This table holds calculated minimum direct gap, ionisation energy and electron affinity for 8 sheets that contain tellurium. The method was LDA, and the program was VASP. Geometry relaxation was done separately, using PBE+D3(BJ).

```
crystal	form	minimum direct gap (eV)	ionisation energy (eV)	electron affinity (eV)
BiSb3Te6	2 layers	0.41	4.998	4.6
BiSbTe2Se	2 layers	0.46	5.173	4.8
Bi3SbTe6	2 layers	0.48	5.175	4.7
As2Te3	3 layers	0.52	4.990	4.5
ScSbTe3	2 layers	0.69	5.415	5.1
GaInTeSe	2 layers	0.85	5.384	4.6
GaTe	2 layers	1.17	5.120	4.0
Bi2TeSe2	single layer	1.19	6.109	5.0
```

A higher ionisation energy usually goes with a larger electron affinity in this table. Not all pairs follow the trend. GaInTeSe has a higher ionisation energy than BiSbTe2Se (5.384 eV vs. 5.173 eV). Its electron affinity is smaller, though: 4.6 eV vs. 4.8 eV. Top of the range in electron affinity: ScSbTe3, 5.1 eV. Bottom: GaTe, 4.0 eV.